## Longitudinal speed of sound and shear modulus for a set of crystals of space group Pm-3m

The table below lists the longitudinal speed of sound and shear modulus of 19 crystals of space group Pm-3m, as calculated with SevenNet-0 in SevenNet. The mean atomic mass is included for reference. It is derived from the composition, not calculated.

| crystal | longitudinal speed of sound (km/s) | mean atomic mass (u) | shear modulus (GPa) |
|---|---|---|---|
| Ba3SiO | 3.634 | 91.2 | 15.2 |
| Sn4As3P | 3.625 | 91.3 | 27.6 |
| Y3InP4 | 5.616 | 63.2 | 42.0 |
| Nb3VC4 | 8.231 | 47.2 | 123.0 |
| Te | 2.983 | 127.6 | 6.4 |
| AlCo3C | 6.934 | 43.2 | 80.9 |
| Hf4CN3 | 5.501 | 96.0 | 111.1 |
| Ba3InO | 3.431 | 108.6 | 15.2 |
| Sn3PbS4 | 3.772 | 86.4 | 20.2 |
| Lu3InS4 | 3.656 | 96.0 | 18.7 |
| MnInNi2 | 4.136 | 71.8 | 20.9 |
| Rb4ClF3 | 3.254 | 54.3 | 11.5 |
| Ca3SnO | 5.026 | 51.0 | 30.5 |
| Ca3SnSe | 4.891 | 63.6 | 23.2 |
| Ca3SnS | 4.992 | 54.2 | 22.1 |
| Sn4AsP3 | 4.364 | 80.3 | 36.5 |
| Lu3PbS4 | 3.327 | 107.5 | 15.9 |
| Sc3AlN4 | 9.492 | 27.2 | 121.8 |
| Pb4SeS3 | 3.227 | 125.5 | 22.1 |

With 9.492 km/s, Sc3AlN4 shows the highest longitudinal speed of sound of the set, while Te, with 2.983 km/s, shows the lowest. Crystals with a higher longitudinal speed of sound tend, on the whole, to have a higher shear modulus as well.

The tendency does not hold for Ba3SiO and Pb4SeS3. With a longitudinal speed of sound of 3.634 km/s, Ba3SiO exceeds Pb4SeS3 (3.227 km/s) in this respect, but its shear modulus of 15.2 GPa is lower than that of Pb4SeS3, which is 22.1 GPa. Going down the group in the series Ca3SnO 5.026 km/s, Ca3SnS 4.992 km/s, Ca3SnSe 4.891 km/s, the longitudinal speed of sound falls at each step. A mean longitudinal speed of sound of 6.889 km/s is found for the 3 entries that contain carbon, compared with 4.339 km/s for the rest of the table.